For 10 crystals that contain tantalum we compute the elastic constant C11, longitudinal speed of sound, elastic constant C12 and volume per atom with PBEsol in VASP 6.6.1. The table gives the values.

```
crystal       structure  C11 (GPa)  longitudinal speed of sound (km/s)  C12 (GPa)  volume per atom (Å³)
HfTaGe2          P4/mmm        226                                 4.5      168.5                  18.3
TaNb6            I4/mmm        268                                 4.8      144.7                  17.5
TaNbSi             P3m1        219                                 4.8      124.0                  17.2
TaIrSi     half-Heusler        318                                 5.2      185.9                  17.1
TiTaSi            P-62m        317                                 5.9      121.1                  15.4
TaPdSi            P-62m        356                                 5.6      154.6                  14.8
TaNbN            P4/nmm        466                                 5.9      183.7                  12.9
LaMg2TaO6           R-3        275                                 6.6      113.9                  12.8
TaAlPb2O6         Fm-3m        298                                 5.7      133.8                  12.0
Ta2NbN3           P-6m2        653                                 7.3      216.7                  10.7
```

The volume per atom and the longitudinal speed of sound tend to run in opposite directions: where the volume per atom is larger, the longitudinal speed of sound is usually lower. A comparison of TiTaSi and TaAlPb2O6 runs against this tendency. TiTaSi has the larger volume per atom of the two (15.4 Å³ against 12.0 Å³), while its longitudinal speed of sound (5.9 km/s) is higher than that of TaAlPb2O6 (5.7 km/s). The volume per atom is largest for HfTaGe2, at 18.3 Å³, and smallest for Ta2NbN3, at 10.7 Å³.